We calculated the maximum zone-centre phonon frequency without LO shift and longitudinal speed of sound of 13 crystals that contain tellurium with PBEsol, using the unnamed plane-wave code, and collected the results in this table.

<table>
<tr><th>crystal</th><th>max. phonon at Γ, no LO shift (cm⁻¹)</th><th>longitudinal speed of sound (km/s)</th></tr>
<tr><td>Mg2GaAgTe4 (I-42m)</td><td>260.33</td><td>3.52</td></tr>
<tr><td>MgZn2Te2Se (Cm)</td><td>298.63</td><td>3.84</td></tr>
<tr><td>KNaGa2Te4 (I422)</td><td>223.35</td><td>2.82</td></tr>
<tr><td>Ge3TeSeS (Cm)</td><td>229.81</td><td>3.97</td></tr>
<tr><td>MnGaInTe4 (I-4)</td><td>203.57</td><td>2.98</td></tr>
<tr><td>Zn4CdTe4Se (Imm2)</td><td>213.86</td><td>3.74</td></tr>
<tr><td>MgHgTe2 (I-42d)</td><td>252.51</td><td>3.07</td></tr>
<tr><td>Be5CdTe6 (P31m)</td><td>489.24</td><td>4.32</td></tr>
<tr><td>TlCuTe2 (I-42d)</td><td>182.79</td><td>3.11</td></tr>
<tr><td>Zn5TeSe2S2 (Imm2)</td><td>301.54</td><td>4.55</td></tr>
<tr><td>MgGaInTe4 (I-4)</td><td>249.72</td><td>3.03</td></tr>
<tr><td>Zn5Cd2Te6S (R3m)</td><td>304.04</td><td>3.64</td></tr>
<tr><td>InTlTe2 (I4/mcm)</td><td>182.38</td><td>2.50</td></tr>
</table>

The highest maximum zone-centre phonon frequency without LO shift in the table belongs to Be5CdTe6, at 489.24 cm⁻¹, and the lowest maximum zone-centre phonon frequency without LO shift belongs to InTlTe2, at 182.38 cm⁻¹. There is a general tendency here: the maximum zone-centre phonon frequency without LO shift is mostly higher where the longitudinal speed of sound is higher. Compare Zn4CdTe4Se with MgHgTe2. Although the longitudinal speed of sound of Zn4CdTe4Se is higher (3.74 km/s against 3.07 km/s), its maximum zone-centre phonon frequency without LO shift is lower, at 213.86 cm⁻¹ against 252.51 cm⁻¹. On average, the maximum zone-centre phonon frequency without LO shift is 335.71 cm⁻¹ for the 3 crystals that contain cadmium and 238.46 cm⁻¹ for the rest. Keep in mind that these results say nothing about whether each crystal can be made. Some are known only from calculations.